## Table of Poisson's ratio, Young's modulus, transverse speed of sound and longitudinal speed of sound for crystals of four elements

We calculated the Poisson's ratio, Young's modulus, transverse speed of sound and longitudinal speed of sound of 16 crystals of four elements with PET-OMat-S in UPET. The results are collected in the table below.

\begin{tabular}{lrrrrr}
\hline
crystal & structure & Poisson's ratio & Young's modulus (GPa) & transverse speed of sound (km/s) & longitudinal speed of sound (km/s) \\
\hline
ScAl4Ga3N8 & R-3m & 0.216 & 363 & 5.320 & 8.8 \\
HfTi2MoC4 & P2/m & 0.218 & 448 & 4.769 & 7.9 \\
K2NbSbO6 & P4/mmm & 0.211 & 266 & 4.735 & 7.8 \\
Zr4NbCrN6 & P-3m1 & 0.276 & 326 & 4.195 & 7.5 \\
Ti2CoNiO6 & R3 & 0.312 & 193 & 3.875 & 7.4 \\
TiW2MoSi8 & Cmmm & 0.197 & 349 & 4.434 & 7.2 \\
Ti4Al3Si4Ge & C2 & 0.269 & 163 & 3.927 & 7.0 \\
Sr3HfMn2O9 & P4/mmm & 0.221 & 225 & 3.894 & 6.5 \\
Al2Ga2InP5 & I-4m2 & 0.255 & 110 & 3.526 & 6.2 \\
ZrHfPd2Sn2 & P-4m2 & 0.297 & 143 & 2.441 & 4.5 \\
NiCuAgSn & Pmmm & 0.362 & 94 & 1.909 & 4.1 \\
BaHfCCl & R3m & 0.254 & 99 & 2.348 & 4.1 \\
Sr2Ca2GeSn & Pmn2\_1 & 0.234 & 47 & 2.259 & 3.8 \\
BaSrCd4Si4 & Cm & 0.329 & 52 & 1.889 & 3.7 \\
SiGe2SnS8 & C2 & 0.191 & 32 & 2.131 & 3.4 \\
BiSb3Te3Se3 & Cm & 0.173 & 33 & 1.532 & 2.4 \\
\hline
\end{tabular}

NiCuAgSn has the highest Poisson's ratio, 0.362. BiSb3Te3Se3 has the lowest, 0.173. For these crystals, the Poisson's ratio and the transverse speed of sound are not related in any obvious way.